**Table of band gap on the k-point mesh and maximum atomic spin moment for crystals of four elements**

For 15 crystals of four elements, the band gap on the k-point mesh and maximum atomic spin moment were calculated with r2SCAN using VASP. The values are given below. Prior to these calculations, the geometries were relaxed using another method, PBE+U. Zero stands for any gap under 0.1 eV.

```
crystal       structure  gap on the k-point mesh (eV)  max. spin moment of an atom (μB)
Sr3FeRuO6          R-3c                           0.0                               3.8
Ba3VRh2O9      P6_3/mmc                           0.0                               0.3
Ba2ScMn3O7         Pmmm                           0.0                               4.1
BaCoC2O6           C2/m                           1.6                               2.7
LiVSnF6            P312                           0.9                               1.9
MnCrBi2O6          C2/c                           0.6                               3.8
BaCr2As2O8           P1                           1.2                               3.7
Ca2MnSi2O7      P-42_1m                           3.0                               4.5
Ca2VCu2O5          Cmmm                           0.0                               1.3
Ba4La2Fe6O13       Fmmm                           0.6                               3.5
BaVSi2O7           Cmcm                           1.9                               1.1
K2VB2O6            R-3m                           0.6                               1.0
Mn5Co2BiO12        C2/m                           0.0                               3.9
VMn3Al2O8          C2/m                           0.0                               4.4
MgNi2B2O6          Pnnm                           2.7                               1.7
```

When band gap on the k-point mesh is compared with maximum atomic spin moment, no clear pattern is found for these crystals. The smallest maximum atomic spin moment is obtained for Ba3VRh2O9 (0.3 μB) and the largest maximum atomic spin moment for Ca2MnSi2O7 (4.5 μB). The mean maximum atomic spin moment is 4.1 μB for the 5 crystals that contain manganese and 2.1 μB for all others in the table.